Each of the 10 crystals that contain tantalum below was calculated with SevenNet-0 in SevenNet 0.13.0, and the table gives the resulting Poisson's ratio, formation energy and bulk modulus.

| crystal | structure | Poisson's ratio | formation energy (eV/atom) | bulk modulus (GPa) |
|---|---|---|---|---|
| Li2TaSbO6 | R-3 | 0.2320 | −2.2101 | 137.6 |
| La3Y3TaNbO14 | P1 | 0.2462 | −3.3834 | 106.1 |
| Sr4TaNbAl2O12 | I4/mmm | 0.2493 | −2.9969 | 166.3 |
| Ta3Nb2N5 | P-6m2 | 0.3012 | −1.0117 | 332.5 |
| Ba2TaRuO6 | Fm-3m | 0.3233 | −2.4816 | 148.8 |
| TaNbO4 | P2_1/c | 0.3582 | −2.5553 | 212.9 |
| Mg4Ta2Se9 | P-3c1 | 0.3701 | −0.9089 | 50.8 |
| TaNbCo6 | P4/mmm | 0.3739 | −0.2026 | 225.3 |
| Ta2VCo6Ni3 | R3m | 0.3831 | −0.2538 | 227.2 |
| TaCo2Ag | P4/mmm | 0.3847 | 0.1828 | 169.6 |

In most cases a crystal whose formation energy is higher than another's also has a Poisson's ratio that is higher. Compare Li2TaSbO6 and Sr4TaNbAl2O12: the formation energy is −2.2101 eV/atom for Li2TaSbO6 and −2.9969 eV/atom for Sr4TaNbAl2O12, while the Poisson's ratio is 0.2320 and 0.2493. So here the higher formation energy goes with the lower Poisson's ratio. The same holds for Ta3Nb2N5 against TaNbO4. With −1.0117 eV/atom, the formation energy of Ta3Nb2N5 is higher than that of TaNbO4 (−2.5553 eV/atom), and still the Poisson's ratio of Ta3Nb2N5, 0.3012, is lower than that of TaNbO4, 0.3582.